Computed values of density, elastic constant C11 and elastic constant C12 for crystals of four elements

The table lists the density, elastic constant C11 and elastic constant C12 of 10 crystals of four elements, calculated with PBEsol in VASP 6.6.1.

```
crystal      structure  density (g/cm³)  C11 (GPa)  C12 (GPa)
Al3InSb2As2      P-4m2              4.5     105.35         26
Hf2WCN2           P3m1             14.3     548.95        178
Cs2ScAgCl6      P4/mmm              3.7      63.57         19
KLuSn2O6        P4/mmm              7.1     303.91         82
ZnHg3Se2S2        P3m1              7.2      73.13         46
MgZn2AsP          P3m1              4.9     144.94         55
ScAl2InN4          I-4              4.5     232.16        140
Y2ScAlO6        P4/mmm              5.1     342.84        148
BaNa2BrN        P4/mmm              3.7      58.77         19
Zn2CdTeS2         P3m1              5.1      96.77         43
```

Averaged over the 3 crystals that contain nitrogen, the elastic constant C12 is 112 GPa. Over the remaining crystals it is 60 GPa. A higher elastic constant C12 is, for the most part, accompanied by a higher elastic constant C11. Compare ZnHg3Se2S2 and Al3InSb2As2: the first has the higher elastic constant C12, 46 GPa against 26 GPa, but its elastic constant C11 is lower, 73.13 GPa against 105.35 GPa.

Some of these crystals exist only on paper, and calculations of this kind do not reveal which of them can be made.